# Computed volume per atom and elastic constant C44 for crystals of space group P4/mmm

I computed the volume per atom and elastic constant C44 for 9 crystals of space group P4/mmm with PBEsol, using VASP, and collect the results in the following table.

\begin{tabular}{lrr}
\hline
crystal & volume per atom (Å³) & C44 (GPa) \\
\hline
Al2SbP & 19.788 & 11.4 \\
SrCa2SbN & 23.970 & 41.8 \\
Ga2NiPt & 13.305 & 53.5 \\
Sr2TiSnO6 & 12.639 & 95.2 \\
TiVC2 & 9.283 & 192.1 \\
Sr6SbPN2 & 26.195 & 35.3 \\
Sc3AlN4 & 10.589 & 178.8 \\
TaNbRu6 & 14.295 & 190.6 \\
ZrCrN2 & 10.541 & 115.8 \\
\hline
\end{tabular}

In most cases, the crystal with the higher elastic constant C44 has the smaller volume per atom. The tendency does not hold for TaNbRu6 and Sr2TiSnO6: although the elastic constant C44 of TaNbRu6 (190.6 GPa) is higher than that of Sr2TiSnO6 (95.2 GPa), the volume per atom of TaNbRu6 (14.295 Å³) is larger than that of Sr2TiSnO6 (12.639 Å³). I average the volume per atom separately: 23.318 Å³ for the 3 crystals that contain antimony, and 11.775 Å³ for the rest. Among these crystals, the volume per atom of Sr6SbPN2 is largest, at 26.195 Å³, while that of TiVC2 is smallest, at 9.283 Å³.